For 10 point defects in crystals that contain oxygen, the outward shift of the neighbours and maximum shift of a host atom were obtained from LDA calculations carried out in VASP 6.6.1, and the results are compiled below.

```
crystal    crystal structure                                               defect  mean outward shift of neighbours (Å)  max. shift of a host atom (Å)
ZrSiO4              I4_1/amd                  Si-on-Zr antisite, cell of 36 atoms                                −0.054                          0.456
SrRuO3                  Cmcm                         Ru vacancy, cell of 29 atoms                                 0.244                          0.356
Zr3NbO8                 Pmm2            O vacancy (site 2 of 6), cell of 23 atoms                                −0.075                          0.310
MgZnO2                  C2/m           Mg vacancy (site 2 of 2), cell of 31 atoms                                 0.209                          0.286
Hf2TiWO8                Cmmm                         Hf vacancy, cell of 23 atoms                                 0.152                          0.249
CrClO                      –                  Cr vacancy, sheet, cell of 23 atoms                                 0.188                          0.249
HfO2                P4_2/mnm                         Hf vacancy, cell of 23 atoms                                 0.148                          0.164
Re3MoO12               Im-3m  O vacancy (next to 1 Mo and 1 Re), cell of 31 atoms                                 0.079                          0.088
Sc2AlGaO6                 R3                  Al-on-Ga antisite, cell of 40 atoms                                −0.054                          0.063
Li3ClO                 Pm-3m                         Cl vacancy, cell of 39 atoms                                −0.008                          0.010
```

The upper end of the outward shift of the neighbours range is occupied by the Ru vacancy in SrRuO3 (0.244 Å) and the lower end by the O vacancy in Zr3NbO8 (−0.075 Å). The maximum shifts of a host atom are not ordered in any evident manner by the outward shifts of the neighbours.